Calculated Young's modulus and effective electron mass for crystals that contain fluorine

The table below lists the Young's modulus and effective electron mass of 7 crystals that contain fluorine, calculated with rVV10 in the unnamed plane-wave code.

```
crystal           structure  Young's modulus (GPa)  electron mass (mₑ)
SnH22C16Br6N2F2         P-1                     10               2.242
La2SeCl2F2             R-3m                     59               0.884
SiH22C16Br6N2F2         P-1                     12               2.152
AsPN2F4                  Cm                     19               0.871
CdPbPF               P4/nmm                     39               0.252
SnAs2H22C16Br6F2        P-1                     10               1.595
TeH2C10O2F4             P-1                     14               1.097
```

In most cases, a crystal with a higher Young's modulus has a smaller effective electron mass, though this should be read as a tendency rather than a strict rule. Looking closely, La2SeCl2F2 and AsPN2F4 do not fit the pattern. The Young's modulus is 59 GPa for La2SeCl2F2 and 19 GPa for AsPN2F4, while the effective electron mass is 0.884 mₑ for La2SeCl2F2 and 0.871 mₑ for AsPN2F4, so the effective electron mass of La2SeCl2F2 is larger. Among the crystals, 4 contain carbon. Their Young's modulus averages 12 GPa, and that of the others averages 39 GPa.